Change in volume per atom and distance to the site's neighbours of point defects in crystals that contain germanium from calculation

The table below gives the change in volume per atom and distance to the site's neighbours for 10 point defects in crystals that contain germanium. All values were obtained from PBE calculations carried out in the unnamed code.

```
crystal       crystal structure                                                               defect  change in volume (%)  mean distance to neighbours (Å)
Si4Ge4PbC                  Imm2                                                               25% Sb                  10.5                            2.574
Si2GeSn                   P-4m2                                                               25% Al                   2.0                            2.618
SiGe11                     P3m1                                           Tl-doped, cell of 48 atoms                   1.5                            2.646
Zn2Cd2SiGeS8               C2/m                                           Sb-doped, cell of 56 atoms                   1.2                            2.646
WGe2                       Immm  Hf-doped, +0.8% biaxial strain in the (100) plane, cell of 27 atoms                   0.8                            2.791
HfTiSi2Ge2                 F222                                                             12.5% Sc                   0.1                            2.804
SiGe                         P1                                            P-doped, cell of 48 atoms                  -0.2                            2.381
Pt8Si5Ge3                    Pm                                           Ga-doped, cell of 32 atoms                  -0.4                            2.714
LaCu2Ge2                 I4/mmm                                                               10% Si                  -0.7                            2.412
Pd2SiGe                  Pmc2_1                                           Ni-doped, cell of 32 atoms                  -1.0                            2.655
```

Of all entries, the change in volume per atom is largest for Si4Ge4PbC with 25% Sb, at 10.5 %, and smallest for Ni-doped Pd2SiGe, at -1.0 %. Within this set, the distance to the site's neighbours and the change in volume per atom show no clear relation to each other.